VASP 6.6.1 calculations with LDA supplied the mean nearest-neighbour distance, effective hole mass and band gap of the 15 single layers that contain sulfur tabulated below.

```
crystal      mean nearest-neighbour distance (Å)  hole mass (mₑ)  band gap (eV)
PbS                                        2.663           0.160           1.47
GeS                                        2.364           0.176           1.19
Zr3TeSeS4                                  2.581           0.208           0.45
Hf3TeSeS4                                  2.556           0.208           0.51
HfS2                                       2.511           0.227           1.00
In4TeSe2S                                  2.600           0.254           1.42
Ba2GeSnS4                                  2.692           0.309           0.57
Pt2Sn2Se5S3                                2.458           0.365           0.67
Pt2Sn2Se7S                                 2.489           0.376           0.70
PtSnS4                                     2.401           0.440           1.14
WSeS                                       2.432           0.467           1.82
MnSnP2Se4S2                                2.238           0.681           0.45
MnSnP2Se5S                                 2.272           0.803           0.42
MnSnP2S6                                   2.167           0.804           0.65
MnSnP2SeS5                                 2.179           0.825           0.56
```

- MnSnP2SeS5 shows the largest effective hole mass in the table (0.825 mₑ), while PbS shows the smallest (0.160 mₑ).
- Crystals with a larger mean nearest-neighbour distance tend to have a smaller effective hole mass.
- Compared with GeS, Ba2GeSnS4 has a larger mean nearest-neighbour distance, 2.692 Å against 2.364 Å. Even so, its effective hole mass of 0.309 mₑ is larger than that of GeS, 0.176 mₑ.
- Averaged over the 4 crystals that contain phosphorus, the effective hole mass is 0.778 mₑ, against 0.290 mₑ for the rest.